In the table that follows, each of 10 films that contain arsenic is listed with its surface energy and mean nearest-neighbour distance, as calculated in UPET 0.3.1 with PET-OMat-S.

| crystal | crystal structure | film | surface energy (J/m²) | mean nearest-neighbour distance (Å) |
|---|---|---|---|---|
| Li3As(110) | Fm-3m | 6.5 Å | 0.695 | 2.5297 |
| Al3GaBiAs3(11-20) | R3m | 8.3 Å | 0.477 | 2.5080 |
| AlInAsP(11-20) | R3m | 6.2 Å | 0.584 | 2.4486 |
| ZrRuAs(10-10) | P-62m | 11.4 Å | 1.834 | 2.5901 |
| ScPd7As2(100) | I4/mmm | 4.0 Å | 1.170 | 2.5126 |
| Ga2BAs3(100) | Imm2 | 7.6 Å | 0.536 | 2.2123 |
| Ga3Sb2As(100) | I-4m2 | 8.5 Å | 0.449 | 2.5838 |
| Sr2As(100) | I4/mmm | 7.1 Å | 0.379 | 3.1982 |
| InBBiAs(11-20) | R3m | 6.2 Å | 0.398 | 2.2812 |
| AlGa5As6(010) | Cm | 18.3 Å | 0.544 | 2.4767 |

The surface energy is highest for ZrRuAs(10-10), at 1.834 J/m², and lowest for Sr2As(100), at 0.379 J/m². No clear connection between the mean nearest-neighbour distance and the surface energy can be read from these values.